## Density and volume per atom across crystals of space group Pbcn

This section reports the density and volume per atom of 6 crystals of space group Pbcn. The values were computed at the PET-MAD-S 1.6+D3(BJ) level using UPET. The mean atomic mass is determined by the formula and does not depend on the calculations.

| crystal | density (g/cm³) | volume per atom (Å³) | mean atomic mass (u) |
|---|---|---|---|
| Ga2O3 | 6.677 | 9.32 | 37 |
| La2O3 | 6.378 | 16.97 | 65 |
| Y2O3 | 5.358 | 14.00 | 45 |
| Te2C | 4.452 | 33.22 | 89 |
| Al2O3 | 4.102 | 8.25 | 20 |
| Sc2O3 | 4.100 | 11.17 | 28 |

Crystals with a higher mean atomic mass tend to have a larger volume per atom as well. Ga2O3 and Sc2O3 run against this tendency. Ga2O3 has the higher mean atomic mass (37 u against 28 u), yet its volume per atom is smaller (9.32 Å³ against 11.17 Å³). The volume per atom ranges from 8.25 Å³ for Al2O3 to 33.22 Å³ for Te2C.